# Defect formation energy and maximum shift of a host atom for a set of copper interstitials

We calculated the defect formation energy and maximum shift of a host atom for 14 copper interstitials and collected the results in the table below. The method was PET-MAD-S 1.6, and the program was UPET.

| crystal | crystal structure | defect | defect formation energy (eV) | max. shift of a host atom (Å) |
|---|---|---|---|---|
| AlP | Imm2 | Cu interstitial, +0.8% biaxial strain in the (110) plane, cell of 33 atoms | 0.98 | 0.049 |
| Sn | diamond | Cu interstitial, cell of 33 atoms | 1.24 | 0.054 |
| Zn2HgTe2Se | P3m1 | Cu interstitial, cell of 25 atoms | 1.61 | 0.087 |
| ZnGeP2 | I-42d | Cu interstitial, cell of 33 atoms | 1.40 | 0.107 |
| CdTe | wurtzite | Cu interstitial, cell of 37 atoms | 1.16 | 0.138 |
| In2S3 | R-3c | Cu interstitial, cell of 31 atoms | 0.71 | 0.293 |
| GaInAsN | P3m1 | Cu interstitial, cell of 33 atoms | 1.11 | 0.301 |
| Cu | fcc | Cu interstitial, cell of 28 atoms | 4.58 | 0.339 |
| HgCdTe2 | P1 | Cu interstitial, cell of 25 atoms | 0.70 | 0.414 |
| Ge3C | P6_3mc | Cu interstitial, cell of 33 atoms | 1.95 | 0.455 |
| BaCuAs | P6_3/mmc | Cu interstitial, cell of 25 atoms | 2.01 | 0.459 |
| SiPb6O8 | P6_3mc | Cu interstitial, cell of 31 atoms | 1.36 | 0.582 |
| CuSi2P3 | P3m1 | Cu interstitial, cell of 25 atoms | 0.85 | 1.116 |
| Si5C | I-4m2 | Cu interstitial, cell of 31 atoms | 1.25 | 1.744 |

Looking down the defect formation energy column, we found the largest value for the Cu interstitial in Cu (4.58 eV) and the smallest for the Cu interstitial in HgCdTe2 (0.70 eV). In this set of crystals, the maximum shift of a host atom told us little about the defect formation energy. We saw no clear pattern between them. Averaged over the 3 crystals that contain copper, the defect formation energy was 2.48 eV. Averaged over the others, it was 1.22 eV. We kept every defect neutral, and we calculated the defect energies for atoms exchanged with the pure elements.